Minimum direct gap and surface energy computed for a set of films that contain selenium

This table collects calculated minimum direct gap and surface energy for 12 films that contain selenium, obtained with r2SCAN in VASP 6.6.1.

| crystal | crystal structure | film | minimum direct gap (eV) | surface energy (J/m²) |
|---|---|---|---|---|
| IrSnSe(100) | P2_1/c | 11.8 Å | 0.463 | 1.18 |
| Cu2SiSeS2(010) | Imm2 | 16.5 Å | 0.621 | 0.37 |
| MgCdSe2(11-20) | R-3m | 7.9 Å | 0.999 | 0.62 |
| Cd2Hg2Te3Se(11-20) | R3m | 9.3 Å | 1.244 | 0.19 |
| Cd3Te2Se(010) | Imm2 | 20.2 Å | 1.322 | 0.27 |
| Hg2TeSe(11-20) | R3m | 4.6 Å | 1.450 | 0.12 |
| CdSe(110) | zinc blende | 6.5 Å | 1.867 | 0.39 |
| ZnCdTeSe(11-20) | R3m | 8.6 Å | 1.920 | 0.33 |
| Cd2SeS(100) | Pmn2_1 | 6.4 Å | 2.014 | 0.43 |
| Bi2SeO2(101) | I4/mmm | 3.7 Å | 2.241 | 0.39 |
| SrSe(110) | rock salt | 8.8 Å | 2.457 | 0.80 |
| MgSe(110) | zinc blende | 10.5 Å | 3.420 | 0.55 |

The highest surface energy in the table belongs to IrSnSe(100), at 1.18 J/m², and the lowest to Hg2TeSe(11-20), at 0.12 J/m². Within this table, the minimum direct gap cannot be read from the surface energy.